The table below lists the shear modulus and elastic constant C33 of 7 crystals of space group P6_3/mmc, calculated with PBE+D3(BJ) in GPAW.

```
crystal  shear modulus (GPa)  C33 (GPa)
GaTe                   17.43       36.2
GaSe                   18.97       38.6
GaS                    21.39       39.7
WSe2                   45.52       69.0
MoS2                   45.65       65.1
WS2                    49.65       67.5
WO2                    61.90       59.5
```

Of the crystals in the table, WSe2 has the highest elastic constant C33 (69.0 GPa) and GaTe the lowest elastic constant C33 (36.2 GPa). Crystals with a higher shear modulus tend to have a higher elastic constant C33 as well, although the trend is not perfect. The trend does not hold everywhere. Compare WO2 and WSe2, with a shear modulus of 61.90 GPa and 45.52 GPa respectively. Although WO2 has the higher shear modulus, its elastic constant C33 of 59.5 GPa is lower than the 69.0 GPa found for WSe2. Averaged over the 3 crystals that contain gallium, the elastic constant C33 is 38.2 GPa. The remaining crystals average 65.3 GPa. The series GaS 39.7 GPa, GaSe 38.6 GPa, GaTe 36.2 GPa differs in one element only, taken successively down its group. Along it, the elastic constant C33 falls each time.